Using rev-vdW-DF2 calculations run in Quantum ESPRESSO 7.5, the formation energy and lattice parameter a were determined for 13 crystals of space group P3m1 that contain tellurium. The results are shown below. Of the quantities in the table, the mean atomic mass is the one that follows from the formula rather than from a calculation.

\begin{tabular}{lrrr}
\hline
crystal & formation energy (eV/atom) & mean atomic mass (u) & a (Å) \\
\hline
Al2TeSe & -0.53 & 65.1 & 3.938 \\
Mo4Te3SeS4 & -0.62 & 81.2 & 3.324 \\
Ga2TeSe & -0.42 & 86.5 & 3.962 \\
HfMoTe2S2 & -0.78 & 99.0 & 3.500 \\
Ge2SbPTe5 & -0.03 & 104.0 & 4.174 \\
Ti3WTe6Se2 & -0.56 & 104.2 & 3.621 \\
PdTeSe & -0.30 & 104.3 & 3.939 \\
GaInGe2Te5 & -0.15 & 107.5 & 4.193 \\
In2TeSe & -0.38 & 109.1 & 4.216 \\
W3MoTe4Se4 & -0.33 & 122.8 & 3.419 \\
Ga2GeBi2Te7 & -0.16 & 126.9 & 4.242 \\
HgGeSb2Te5 & -0.09 & 128.3 & 4.337 \\
PtTeSe & -0.34 & 133.9 & 3.947 \\
\hline
\end{tabular}

The formation energy and the lattice parameter a broadly rise together. Where the formation energy is higher, the lattice parameter a is usually larger too. The trend does not hold for every pair. For Ge2SbPTe5 the formation energy is −0.03 eV/atom, higher than the −0.16 eV/atom of Ga2GeBi2Te7, but the lattice parameter a of Ge2SbPTe5 is 4.174 Å, which is smaller than the 4.242 Å found for Ga2GeBi2Te7. Another such case concerns PdTeSe and In2TeSe. Of the two, PdTeSe has the higher formation energy, −0.30 eV/atom as opposed to −0.38 eV/atom. Even so, its lattice parameter a is smaller, with 3.939 Å for PdTeSe and 4.216 Å for In2TeSe. Separating the table into the 3 crystals that contain molybdenum and the rest gives mean values of the lattice parameter a of 3.414 Å and 4.057 Å respectively. For Al2TeSe 3.938 Å, Ga2TeSe 3.962 Å, In2TeSe 4.216 Å, each step down the group of the varying element raises the lattice parameter a.